Using r2SCAN+D3(BJ) in VASP, we obtained the density of states near the Fermi level, distance to the site's neighbours and change in volume per atom of 11 point defects in crystals that contain niobium. The table shows them.

```
crystal     crystal structure                      defect  DOS within 0.4 eV of the Fermi level (states/eV per atom)  mean distance to neighbours (Å)  change in volume (%)
HfNbS4                  P-3m1                       25% N                                                      0.559                             2.07                 -14.6
NbWSe4                  P-6m2  Cl-doped, cell of 24 atoms                                                      0.414                             2.50                  -2.0
NbW2MoS8                   Cm                     12.5% P                                                      0.379                             2.40                  -0.7
NbSe2                   P-6m2  Cl-doped, cell of 36 atoms                                                      0.705                             2.56                   0.1
Nb2W2Se7S                  Pm                    7.14% Sb                                                      0.335                             2.90                   0.6
NbMoSeS3                 P3m1                    16.7% Cl                                                      0.549                             2.57                   0.7
NbSn2Se3S3               P3m1  Te-doped, cell of 36 atoms                                                      0.237                             2.82                   1.1
NbMo3Se4S4                 Pm                    12.5% Sb                                                      0.253                             2.86                   1.4
NbS2                      R3m                    8.33% Sb                                                      0.476                             2.60                   1.5
Nb2W2SeS7                P3m1                    14.3% Sb                                                      0.298                             3.00                   2.9
NbW3SeS7                 P3m1                    14.3% Sb                                                      0.344                             2.89                   2.9
```

The density of states near the Fermi level ranges from 0.237 states/eV per atom for Te-doped NbSn2Se3S3 to 0.705 states/eV per atom for Cl-doped NbSe2. A trend links the two properties. When the distance to the site's neighbours is larger, the density of states near the Fermi level is usually lower. Compare Nb2W2Se7S with 7.14% Sb with Te-doped NbSn2Se3S3. The distance to the site's neighbours of Nb2W2Se7S with 7.14% Sb is larger, at 2.90 Å against 2.82 Å. But its density of states near the Fermi level is higher, at 0.335 states/eV per atom against 0.237 states/eV per atom.